**Values of shear modulus, formation energy and Poisson's ratio for crystals of space group C222_1**

The shear modulus, formation energy and Poisson's ratio shown here for 8 crystals of space group C222_1 come from MACE-MPA-0 calculations run in MACE 0.3.16.

| crystal | shear modulus (GPa) | formation energy (eV/atom) | Poisson's ratio |
|---|---|---|---|
| NaLiAl2Se4 | 8.22 | -1.04 | 0.368 |
| NaLiAl2S4 | 12.02 | -1.22 | 0.355 |
| GePb3C2 | 24.11 | 1.09 | 0.318 |
| Na2MgSiO4 | 32.41 | -2.59 | 0.293 |
| NaLiAl2O4 | 46.32 | -2.78 | 0.262 |
| SnSiO4 | 19.84 | -2.22 | 0.116 |
| SiO2 | 30.00 | -2.98 | 0.063 |
| AlPO4 | 30.37 | -2.84 | -0.094 |

The formation energy and the Poisson's ratio mostly move together, so a higher formation energy usually means a higher Poisson's ratio. Not every pair fits. The formation energy of GePb3C2 is higher than that of NaLiAl2Se4 (1.09 eV/atom against -1.04 eV/atom), and still the Poisson's ratio of GePb3C2 is lower (0.318 against 0.368). On average, the formation energy is -2.68 eV/atom for the 5 crystals that contain oxygen and -0.39 eV/atom for the rest.